# Point defects in crystals that contain boron: maximum atomic spin moment and gap between filled and empty levels

I calculated the maximum atomic spin moment and gap between filled and empty levels of 16 point defects in crystals that contain boron with HSE06@PBE, running GPAW, and set out the values in the table below. I did not relax the structures with the method used for the properties but beforehand, with PBE.

<table>
<tr><th>crystal</th><th>crystal structure</th><th>defect</th><th>max. spin moment of an atom (μB)</th><th>gap between filled and empty levels (eV)</th></tr>
<tr><td>BN</td><td>–</td><td>Ge-doped, sheet, cell of 32 atoms</td><td>0.18</td><td>1.9</td></tr>
<tr><td>GaBO3</td><td>R-3c</td><td>4.17% N</td><td>0.29</td><td>3.5</td></tr>
<tr><td>Al3GaB2N6</td><td>Cm</td><td>Al interstitial, cell of 37 atoms</td><td>0.08</td><td>0.9</td></tr>
<tr><td>B6P</td><td>R-3m</td><td>P vacancy, cell of 27 atoms</td><td>0.24</td><td>0.6</td></tr>
<tr><td>Na3BN2</td><td>P2_1/c</td><td>B interstitial, cell of 25 atoms</td><td>0.08</td><td>1.4</td></tr>
<tr><td>BAsO4</td><td>I-4</td><td>B vacancy, cell of 29 atoms</td><td>0.28</td><td>3.2</td></tr>
<tr><td>TaNbB2O8</td><td>I-4m2</td><td>W-doped, cell of 48 atoms</td><td>0.60</td><td>1.8</td></tr>
<tr><td>AlGaB4N6</td><td>P3m1</td><td>Pb-doped, cell of 48 atoms</td><td>0.17</td><td>1.3</td></tr>
<tr><td>Al2GaBN4</td><td>Aem2</td><td>N interstitial, cell of 33 atoms</td><td>0.25</td><td>2.6</td></tr>
<tr><td>BaZnBO3F</td><td>P-6</td><td>F vacancy, cell of 27 atoms</td><td>0.10</td><td>1.2</td></tr>
<tr><td>Al6GaBN8</td><td>P-42m</td><td>Al vacancy (site 3 of 3), cell of 31 atoms</td><td>0.17</td><td>1.8</td></tr>
<tr><td>KBe2BO3F2</td><td>R32</td><td>Si-doped, cell of 36 atoms</td><td>0.26</td><td>3.0</td></tr>
<tr><td>NaMgBO3</td><td>C2/c</td><td>Si-doped, cell of 36 atoms</td><td>0.24</td><td>2.3</td></tr>
<tr><td>AlBN2</td><td>P3m1</td><td>Pb-doped, cell of 36 atoms</td><td>0.15</td><td>1.1</td></tr>
<tr><td>AlBO3</td><td>R-3c</td><td>Ge-doped, cell of 40 atoms</td><td>0.26</td><td>1.7</td></tr>
<tr><td>Sr2MgB2O6</td><td>C2/m</td><td>25% Ge</td><td>0.17</td><td>1.4</td></tr>
</table>

No crystal in the table exceeds GaBO3 with 4.17% N in gap between filled and empty levels (3.5 eV), and none falls below the P vacancy in B6P (0.6 eV). Looking down the table, I see that the crystals with a larger maximum atomic spin moment mostly show a larger gap between filled and empty levels too. I note an exception in the P vacancy in B6P and the B interstitial in Na3BN2. Although the P vacancy in B6P has a larger maximum atomic spin moment (0.24 μB) than the B interstitial in Na3BN2 (0.08 μB), its gap between filled and empty levels of 0.6 eV is smaller than the 1.4 eV found for the B interstitial in Na3BN2. W-doped TaNbB2O8 and the N interstitial in Al2GaBN4 also run against the tendency: the maximum atomic spin moment is 0.60 μB for W-doped TaNbB2O8 and 0.25 μB for the N interstitial in Al2GaBN4, yet the gap between filled and empty levels is 1.8 eV for W-doped TaNbB2O8 and 2.6 eV for the N interstitial in Al2GaBN4, so the gap between filled and empty levels of W-doped TaNbB2O8 is smaller. If I take only the 8 crystals that contain oxygen, the mean gap between filled and empty levels comes to 2.3 eV. The remaining crystals give a mean of 1.4 eV.